# Films that contain strontium: surface energy and band gap

The table below gives calculated values of the surface energy and band gap for 8 films that contain strontium. All calculations used PBE as implemented in FLEUR.

\begin{tabular}{lrrrr}
\hline
crystal & crystal structure & film & surface energy (J/m²) & band gap (eV) \\
\hline
SrCa(110) & P4/mmm & 8.6 Å & 0.39 & 0.000 \\
SrCdSi3(100) & I4mm & 9.3 Å & 0.50 & 0.000 \\
SrPd2As2(100) & I4/mmm & 8.9 Å & 0.71 & 0.000 \\
SrMg2N2(11-20) & P-3m1 & 7.3 Å & 1.28 & 0.671 \\
SrSnSe2(11-20) & R-3m & 8.8 Å & 0.37 & 1.578 \\
BaSrH4(101) & P4/mmm & 7.1 Å & 0.25 & 1.996 \\
Sr2H3I(11-20) & P-3m1 & 10.6 Å & 0.39 & 2.387 \\
SrF2(311) & fluorite & 10.6 Å & 0.80 & 5.389 \\
\hline
\end{tabular}

The surface energy ranges from 0.25 J/m² for BaSrH4(101) to 1.28 J/m² for SrMg2N2(11-20). For these crystals, knowing the surface energy gives little indication of the band gap.